### Work function and density of states near the Fermi level of films with (10-10) faces

For 9 films with (10-10) faces, work function and density of states near the Fermi level were calculated with PBEsol, using GPAW. The results are tabulated below. Geometry came from a prior PBE relaxation.

| crystal | crystal structure | film | work function (eV) | DOS within 0.2 eV of the Fermi level (states/eV per atom) |
|---|---|---|---|---|
| PdTe2(10-10) | CdI2 type | 7.1 Å | 4.857 | 0.266 |
| LiC6(10-10) | P6/mmm | 7.5 Å | 5.540 | 0.303 |
| WMoC2(10-10) | P-3m1 | 7.6 Å | 4.757 | 0.401 |
| Na3In2Hg4(10-10) | – | 14 Å, In at the surface | 3.961 | 0.471 |
| TaVC2(10-10) | R-3m | 5.3 Å | 4.355 | 0.493 |
| Ta4V2C3(10-10) | – | 8 Å, V at the surface | 3.438 | 0.724 |
| Hf2S(10-10) | P6_3/mmc | 8.8 Å | 3.969 | 0.907 |
| TaWMo(10-10) | – | 8 Å, Mo at the surface | 4.110 | 0.934 |
| TaNbW(10-10) | – | 8 Å, Nb at the surface | 3.648 | 0.967 |

Density of states near the Fermi level is highest for TaNbW(10-10), at 0.967 states/eV per atom, and lowest for PdTe2(10-10), at 0.266 states/eV per atom. A larger work function generally goes with a lower density of states near the Fermi level, though not in every case.

TaWMo(10-10) and Na3In2Hg4(10-10) go against this tendency. TaWMo(10-10) has the larger work function (4.110 eV against 3.961 eV), yet its density of states near the Fermi level is higher: 0.934 states/eV per atom against 0.471 states/eV per atom. Averaged over the 4 crystals that contain tantalum, density of states near the Fermi level is 0.779 states/eV per atom. Over the remaining crystals it is 0.470 states/eV per atom.